Each row is one of 11 sheets that contain sulfur, with its layer spacing, energy above the bulk and mean nearest-neighbour distance as calculated with CHGNet 0.3.0+D3(BJ) in the chgnet package.

| crystal | form | layer spacing (Å) | energy above the bulk (J/m²) | mean nearest-neighbour distance (Å) |
|---|---|---|---|---|
| HfSeS | 3 layers | 5.98 | 0.5 | 2.5729 |
| ZrHfS4 | 2 layers | 5.94 | 0.4 | 2.5401 |
| ZrHf2S6 | 2 layers | 5.91 | 0.4 | 2.5374 |
| GeSeS | 3 layers | 5.92 | 0.4 | 2.4689 |
| MoSeS | 4 layers | 6.15 | 0.5 | 2.4506 |
| MoS2 | 2 layers | 6.04 | 0.5 | 2.4052 |
| PtS2 | 3 layers | 4.70 | 0.7 | 2.3894 |
| Al2SeS | 2 layers | 7.86 | 0.6 | 2.3784 |
| ZrS3 | 2 layers | 8.68 | 0.4 | 2.3462 |
| GaS | 2 layers | 7.43 | 0.4 | 2.3445 |
| TiS3 | 2 layers | 8.72 | 0.5 | 2.2569 |

If we look down the layer spacing column, TiS3 has the largest layer spacing, 8.72 Å, while PtS2 has the smallest layer spacing, 4.70 Å. Broadly, crystals with a larger mean nearest-neighbour distance have a smaller layer spacing, though not every pair follows this. One exception is HfSeS against PtS2: HfSeS has the larger mean nearest-neighbour distance (2.5729 Å against 2.3894 Å), yet its layer spacing is larger, 5.98 Å against 4.70 Å.